The table below lists the density, density of states near the Fermi level and mean nearest-neighbour distance of 11 crystals with the rock-salt structure, all calculated with r2SCAN+rVV10 in VASP.

| crystal | density (g/cm³) | DOS within 0.2 eV of the Fermi level (states/eV per atom) | mean nearest-neighbour distance (Å) |
|---|---|---|---|
| LaSb | 6.201 | 0.1 | 3.27 |
| SnPb | 8.887 | 0.6 | 3.12 |
| HgTe | 9.788 | 0.6 | 3.03 |
| ScSb | 5.471 | 0.1 | 2.94 |
| LaS | 5.628 | 0.5 | 2.93 |
| SnP | 5.858 | 0.3 | 2.77 |
| YS | 4.805 | 0.4 | 2.75 |
| LuS | 8.962 | 0.4 | 2.68 |
| ScP | 3.372 | 0.1 | 2.65 |
| NbAs | 7.642 | 0.9 | 2.63 |
| TaN | 15.217 | 0.4 | 2.20 |

The mean nearest-neighbour distance ranges from 2.20 Å for TaN up to 3.27 Å for LaSb. No evident connection between the mean nearest-neighbour distance and the density of states near the Fermi level emerges from these data.